Below are 11 crystals of space group R-3c with their minimum direct gaps, as calculated using GPAW 26.7.0 with PBE0@PBE. Prior to the calculations, each structure was relaxed with PBEsol. Unlike the other columns, the mean atomic mass is taken from the formula rather than calculated.

```json
[
  {"crystal": "MgCO3", "mean atomic mass (u)": 16.86, "minimum direct gap (eV)": 8.5},
  {"crystal": "CdCO3", "mean atomic mass (u)": 34.48, "minimum direct gap (eV)": 6.3},
  {"crystal": "CaCO3", "mean atomic mass (u)": 20.02, "minimum direct gap (eV)": 8.2},
  {"crystal": "YAlO3", "mean atomic mass (u)": 32.78, "minimum direct gap (eV)": 7.8},
  {"crystal": "Ga2S3", "mean atomic mass (u)": 47.13, "minimum direct gap (eV)": 2.4},
  {"crystal": "Rh2O3", "mean atomic mass (u)": 50.76, "minimum direct gap (eV)": 2.9},
  {"crystal": "LiNO3", "mean atomic mass (u)": 13.79, "minimum direct gap (eV)": 6.4},
  {"crystal": "Y2O3", "mean atomic mass (u)": 45.16, "minimum direct gap (eV)": 7.1},
  {"crystal": "CdCS3", "mean atomic mass (u)": 44.12, "minimum direct gap (eV)": 3.0},
  {"crystal": "Al2O3", "mean atomic mass (u)": 20.39, "minimum direct gap (eV)": 8.7},
  {"crystal": "AlF3", "mean atomic mass (u)": 20.99, "minimum direct gap (eV)": 11.1}
]
```

By and large, minimum direct gap decreases as mean atomic mass increases across these crystals. One exception: AlF3 has the higher mean atomic mass (20.99 u against 13.79 u for LiNO3), yet its minimum direct gap (11.1 eV) is larger than that of LiNO3 (6.4 eV).